The table below lists the lattice parameter c, lattice parameter b and band gap of 6 crystals of space group P-1 that contain silicon. All values were calculated with PBEsol using SIESTA 5.4.2.

```
crystal	c (Å)	b (Å)	band gap (eV)
NiPd2PtSi4	6.877	5.9393	0.000
ZrTiSi4	7.240	5.1154	0.000
Ba2Si3Ge	7.827	6.5647	0.000
HfSiGeSnO8	5.478	5.4763	1.747
HfSiSn2O8	5.031	4.9909	2.139
HfSi2SnO8	5.295	5.2819	2.364
```

Crystals with a larger band gap tend to have a smaller lattice parameter c. An exception is HfSi2SnO8. Its band gap (2.364 eV) is larger than that of HfSiSn2O8 (2.139 eV), while its lattice parameter c (5.295 Å) is larger than that of HfSiSn2O8 (5.031 Å). The mean band gap is 2.083 eV for the 3 crystals that contain oxygen, and 0.000 eV for those that do not.